### Computed effective electron mass, mean nearest-neighbour distance and minimum direct gap across crystals of space group Pm

Calculated with PBE+D3(BJ) in the unnamed plane-wave code, the effective electron mass, mean nearest-neighbour distance and minimum direct gap of 9 crystals of space group Pm are collected in the table below.

```
crystal	electron mass (mₑ)	mean nearest-neighbour distance (Å)	minimum direct gap (eV)
Bi4SeS5	0.183	2.786	0.5
ZrPtSe2S2	0.510	2.488	0.6
CrWO6	1.732	1.681	2.5
Ir2Br3Cl3	1.282	2.419	1.2
Zr4Se3S5	0.582	2.581	0.5
W2Mo2SeS7	0.627	2.411	1.3
ZnSnF6	0.474	1.950	1.9
GaInSe2	0.086	2.531	0.5
CrTeO6	0.962	1.725	1.2
```

Mean nearest-neighbour distance ranges from 1.681 Å for CrWO6 up to 2.786 Å for Bi4SeS5. As a general tendency, a larger mean nearest-neighbour distance goes with a smaller minimum direct gap in this table. Compare W2Mo2SeS7 with CrTeO6. The mean nearest-neighbour distance of W2Mo2SeS7 is larger (2.411 Å against 1.725 Å), yet its minimum direct gap (1.3 eV) is larger than that of CrTeO6 (1.2 eV).